Listed: 19 crystals that contain indium, with their volume per atom and density from vdW-DF3-opt2 calculations in Quantum ESPRESSO 7.5. Mean atomic mass: taken from the formula, not from the calculations.

| crystal | volume per atom (Å³) | density (g/cm³) | mean atomic mass (u) |
|---|---|---|---|
| In2CuAsTe2 (I-4m2) | 29.999 | 5.750 | 103.88 |
| InNiSb (half-Heusler) | 20.278 | 8.060 | 98.42 |
| InAg3 (Cu3Au type) | 18.328 | 9.931 | 109.61 |
| Ti2In (P6_3/mmc) | 18.120 | 6.432 | 70.18 |
| AlIn2Sb3 (Imm2) | 33.305 | 5.168 | 103.65 |
| InAlN2 (Pmn2_1) | 12.959 | 5.440 | 42.45 |
| InNi2Cu (P4/mmm) | 12.956 | 9.477 | 73.94 |
| Sc3InO (Pm-3m) | 17.117 | 5.155 | 53.14 |
| In2CdSiAs4 (I-42m) | 26.605 | 5.226 | 83.73 |
| Al3Ga2InN6 (P3m1) | 11.713 | 4.953 | 34.94 |
| In4CuAgAs2Te4 (C222) | 31.146 | 5.736 | 107.58 |
| Ga2In4Sb3As3 (P3m1) | 30.216 | 5.444 | 99.06 |
| GaInCdSiAs4 (I-4) | 25.136 | 5.159 | 78.09 |
| InGaZnO4 (R3m) | 11.853 | 6.282 | 44.85 |
| InCuPd2 (P4/mmm) | 15.258 | 10.644 | 97.80 |
| InAgO2 (P6_3/mmc) | 14.884 | 7.103 | 63.67 |
| In2O3 (R-3c) | 12.985 | 7.101 | 55.53 |
| InTe (R3m) | 35.773 | 5.626 | 121.21 |
| AlIn2P3 (Imm2) | 23.969 | 4.036 | 58.26 |

Crystals with a larger volume per atom mostly have a higher mean atomic mass as well. An exception: the volume per atom of Sc3InO is larger than that of InNi2Cu (17.117 Å³ against 12.956 Å³), but its mean atomic mass is lower (53.14 u against 73.94 u).